The table below lists the volumes per atom of 8 crystals that contain tin, calculated with PBE in CP2K 2026.2. The mean atomic mass listed in the table is not a calculated result. It follows directly from the chemical formula.

\begin{tabular}{lrrr}
\hline
crystal & structure & mean atomic mass (u) & volume per atom (Å³) \\
\hline
Zr3SnO8 & I-42m & 43.4 & 11.8 \\
MgZnSn2O6 & R3 & 42.3 & 12.1 \\
Ni5PdSn2 & Pmm2 & 79.7 & 13.9 \\
SnPbO3 & Amm2 & 74.8 & 14.8 \\
FeCu2SnS4 & I-42m & 53.7 & 20.4 \\
CdSn3S4 & R-3m & 74.6 & 24.4 \\
TaSn & P-3m1 & 149.8 & 25.0 \\
MgSn3 & P6\_3/mmc & 95.1 & 26.9 \\
\hline
\end{tabular}

In most cases, a crystal with a larger volume per atom also has a higher mean atomic mass. FeCu2SnS4 and Ni5PdSn2 run against this tendency. FeCu2SnS4 has the larger volume per atom of the two (20.4 Å³ against 13.9 Å³), yet its mean atomic mass is lower (53.7 u against 79.7 u).

MgSn3 shows the largest volume per atom, 26.9 Å³, whereas Zr3SnO8 shows the smallest, 11.8 Å³. The mean volume per atom is 12.9 Å³ among the 3 crystals that contain oxygen and 22.1 Å³ among those that do not.